A table of band gap, ionisation energy and electron affinity for films that contain caesium

This table collects calculated band gap, ionisation energy and electron affinity for 11 films that contain caesium, obtained with HSE06 in VASP. The calculations used crystal structures that had been relaxed beforehand with PBEsol.

| crystal | crystal structure | film | band gap (eV) | ionisation energy (eV) | electron affinity (eV) |
|---|---|---|---|---|---|
| Cs2Ga2Br3Cl3(110) | Fmm2 | 11.3 Å | 1.64 | 6.0 | 4.41 |
| Cs2TiCl6(111) | Fm-3m | 17.6 Å | 3.69 | 7.5 | 3.85 |
| CsRbTiF6(11-20) | P3m1 | 12.1 Å | 6.63 | 9.4 | 2.77 |
| CsTlCl2(001) | – | 14 Å, Tl at the surface | 4.52 | 6.8 | 2.31 |
| CsTmS2(11-20) | R-3m | 4.0 Å | 3.50 | 5.6 | 2.15 |
| CsKZn2P2(11-20) | – | 8 Å, Cs at the surface | 1.96 | 3.4 | 1.44 |
| CsHClF(010) | Ima2 | 3.4 Å | 6.16 | 7.5 | 1.37 |
| Cs2RbBr3(001) | – | 10 Å, Cs at the surface | 5.27 | 6.3 | 0.99 |
| Cs2IF(100) | P4/mbm | 4.4 Å | 3.27 | 4.2 | 0.95 |
| Cs2KI3(001) | – | 10 Å, Cs at the surface | 4.53 | 5.5 | 0.93 |
| CsF(110) | rock salt | 17.1 Å | 5.73 | 6.6 | 0.83 |

- As a tendency, the ionisation energy increases with the band gap, so crystals with a larger band gap mostly show a higher ionisation energy.
- An exception is Cs2RbBr3(001), whose band gap of 5.27 eV is larger than that of Cs2TiCl6(111) (3.69 eV), while its ionisation energy, 6.3 eV, is lower than that of Cs2TiCl6(111), 7.5 eV.
- Among these crystals, the ionisation energy is highest for CsRbTiF6(11-20) (9.4 eV) and lowest for CsKZn2P2(11-20) (3.4 eV).